### Values of formation energy, volume per atom and band gap calculated for crystals of space group P31m

The table lists the formation energy, volume per atom and band gap of 14 crystals of space group P31m, calculated with r2SCAN+D3(BJ)-ATM in the unnamed plane-wave code. The mean atomic mass is independent of the calculations, being determined by the formula.

| crystal | formation energy (eV/atom) | volume per atom (Å³) | band gap (eV) | mean atomic mass (u) |
|---|---|---|---|---|
| Al6As5P | -0.6231 | 22.24 | 2.137 | 47.3 |
| Zr2TiZn3N6 | -1.1158 | 11.68 | 2.049 | 42.5 |
| ScIn5N6 | -0.4300 | 15.28 | 1.011 | 58.6 |
| Ge2SnSe3S3 | -0.3115 | 22.73 | 0.639 | 66.3 |
| GaIn5N6 | -0.2126 | 14.70 | 0.317 | 60.7 |
| MgZn2Si3N6 | -0.7960 | 10.47 | 1.558 | 26.9 |
| In5BN6 | -0.1624 | 13.36 | 0.445 | 55.7 |
| Sc3Al3In5BN12 | -0.8926 | 12.86 | 1.390 | 40.4 |
| Sc3Al3Ga5BN12 | -1.1436 | 11.25 | 2.757 | 31.0 |
| Mg2Zn3CdO6 | -1.9788 | 12.34 | 1.752 | 37.8 |
| AlIn5N6 | -0.3716 | 14.48 | 0.634 | 57.1 |
| MgZn3Cd2O6 | -1.6708 | 13.07 | 1.142 | 45.1 |
| MgZn2Cd3O6 | -1.5697 | 13.83 | 0.769 | 49.0 |
| GeSn2Se3S3 | -0.3990 | 23.85 | 0.934 | 71.5 |

Ordered by mean atomic mass, the crystals fall roughly into the same order of volume per atom. AlIn5N6 is an exception: its mean atomic mass is higher than that of Al6As5P (57.1 u against 47.3 u), yet its volume per atom is smaller (14.48 Å³ against 22.24 Å³). Crystals that contain nitrogen, 8 in number, average 13.01 Å³ in volume per atom, while the remainder average 18.01 Å³.